Point defects in crystals that contain selenium compared by outward shift of the neighbours and maximum shift of a host atom

The values of outward shift of the neighbours and maximum shift of a host atom in this table are calculated, not measured. They come from Stillinger-Weber runs in LAMMPS for 8 point defects in crystals that contain selenium.

| crystal | crystal structure | defect | mean outward shift of neighbours (Å) | max. shift of a host atom (Å) |
|---|---|---|---|---|
| ZnCd3Te2Se2 | P3m1 | Cd-on-Se antisite (next to 1 Cd and 3 Zn), cell of 32 atoms | 0.164 | 0.169 |
| Zn3TeSeS | P3m1 | Te-on-Se antisite, cell of 24 atoms | 0.115 | 0.149 |
| Zn3Cd3SeS5 | P3m1 | Zn-on-Cd antisite (site 3 of 3), cell of 36 atoms | -0.123 | 0.138 |
| Zn2TeSe | Cm | Se-on-Te antisite, −1.5% biaxial strain in the (11-20) plane, cell of 32 atoms | -0.130 | 0.135 |
| Zn2Cd3TeSe4 | Imm2 | Cd vacancy (next to 2 Se and 2 Te), cell of 29 atoms | -0.174 | 0.429 |
| Zn3Cd2Se4S | R3m | Cd vacancy (next to 4 Se), cell of 29 atoms | -0.296 | 0.423 |
| Zn4Cd2Te3Se3 | P3m1 | Zn vacancy (site 1 of 4), cell of 35 atoms | -0.390 | 0.413 |
| Zn3Cd4SeS6 | R3m | Cd vacancy (site 2 of 4), cell of 41 atoms | -0.459 | 0.488 |

The maximum shift of a host atom ranges from 0.135 Å for the Se-on-Te antisite in Zn2TeSe to 0.488 Å for the Cd vacancy in Zn3Cd4SeS6. In this table, the maximum shift of a host atom tends to be smaller where the outward shift of the neighbours is larger. Compare the Cd-on-Se antisite in ZnCd3Te2Se2 with the Se-on-Te antisite in Zn2TeSe. The outward shift of the neighbours of the Cd-on-Se antisite in ZnCd3Te2Se2 is larger, at 0.164 Å versus -0.130 Å. Its maximum shift of a host atom, at 0.169 Å versus 0.135 Å, is larger all the same.